We compute the volume per atom and density of 15 crystals of space group I4/mmm with r2SCAN, using VASP, and collect the results in the table below. Unlike the other columns, the mean atomic mass is not a calculated result. It follows from the formula alone.

| crystal | mean atomic mass (u) | volume per atom (Å³) | density (g/cm³) |
|---|---|---|---|
| Li3ScCl4F2 | 25 | 25.0 | 1.629 |
| BaAu2Se2 | 138 | 24.7 | 9.248 |
| Ni2IrSi6 | 53 | 13.7 | 6.433 |
| Na2PtH4 | 35 | 12.7 | 4.561 |
| MgAl2 | 26 | 17.8 | 2.440 |
| Ta3NbRu4 | 130 | 15.9 | 13.610 |
| LaRh2B2C | 63 | 13.0 | 8.071 |
| SrLi2Si2 | 32 | 21.4 | 2.450 |
| VPt8 | 179 | 15.0 | 19.817 |
| GaIn2N3 | 57 | 11.7 | 8.063 |
| Ba2MgN2 | 65 | 23.7 | 4.577 |
| LuGa2Ni2 | 86 | 15.6 | 9.194 |
| YC2 | 38 | 13.9 | 4.488 |
| Ba2FeF6 | 49 | 15.2 | 5.386 |
| Hf3Nb2Se10 | 101 | 22.5 | 7.440 |

The mean atomic mass and the density follow a common trend: where the mean atomic mass is higher, the density is usually higher too. One exception is Ba2MgN2: its mean atomic mass is higher than that of Ni2IrSi6 (65 u against 53 u), yet its density is lower (4.577 g/cm³ against 6.433 g/cm³). Although the atoms of Ba2MgN2 are heavier, Ba2MgN2 is the less dense of the two because they take up more room: its volume per atom is 23.7 Å³, against 13.7 Å³ for Ni2IrSi6. Density is the mean atomic mass divided by the volume per atom. VPt8 has the highest density in the table (19.817 g/cm³), and Li3ScCl4F2 has the lowest density (1.629 g/cm³).